Calculated band gap, electron affinity and ionisation energy (method PBEsol, code GPAW 26.7.0 with local orbitals) are tabulated for 7 films that contain oxygen. The crystal structures had been relaxed beforehand with r2SCAN.

\begin{tabular}{lrrrrr}
\hline
crystal & crystal structure & film & band gap (eV) & electron affinity (eV) & ionisation energy (eV) \\
\hline
Sb2O3(001) & Pccn & 10.8 Å & 1.71 & 3.1 & 4.842 \\
BiVO4(001) & I4\_1/a & 8.7 Å & 1.89 & 5.3 & 7.185 \\
ScTaO4(100) & I-4m2 & 5.9 Å & 2.08 & 4.3 & 6.403 \\
Ba2YNbO6(110) & Fm-3m & 9.0 Å & 2.21 & 3.1 & 5.351 \\
ScOF(010) & P2\_1/c & 7.7 Å & 2.83 & 1.1 & 3.960 \\
Ta2O5(001) & C2/c & 8.0 Å & 2.93 & 5.4 & 8.327 \\
SiO2(100) & I4\_1/amd & 5.3 Å & 4.13 & 2.6 & 6.755 \\
\hline
\end{tabular}

Across the table, electron affinity and ionisation energy largely rise together. Sb2O3(001) has a larger electron affinity than SiO2(100), 3.1 eV against 2.6 eV, but a lower ionisation energy, 4.842 eV against 6.755 eV. This runs against the trend. Ta2O5(001) marks the upper end of the electron affinity range with 5.4 eV, and ScOF(010) the lower end with 1.1 eV.